All of the numbers in the following table come from calculations with r2SCAN, run in the unnamed code. They give the volume per atom and Fermi velocity of 7 crystals of space group P-3m1.

\begin{tabular}{lrr}
\hline
crystal & volume per atom (Å³) & mean Fermi velocity (×10⁵ m/s) \\
\hline
Zr2PC & 15.7 & 3.278 \\
KLaH2 & 19.8 & 2.816 \\
TiMoC2 & 10.7 & 3.508 \\
ZrCrN2 & 10.8 & 5.272 \\
TiTa & 17.9 & 3.039 \\
Nb2Mo & 17.1 & 5.602 \\
PtAs2 & 18.5 & 10.583 \\
\hline
\end{tabular}

If we compare the volume per atom with the Fermi velocity, no clear pattern appears in these data. Reading down the column, we find that the volume per atom is largest for KLaH2, at 19.8 Å³, and smallest for TiMoC2, at 10.7 Å³.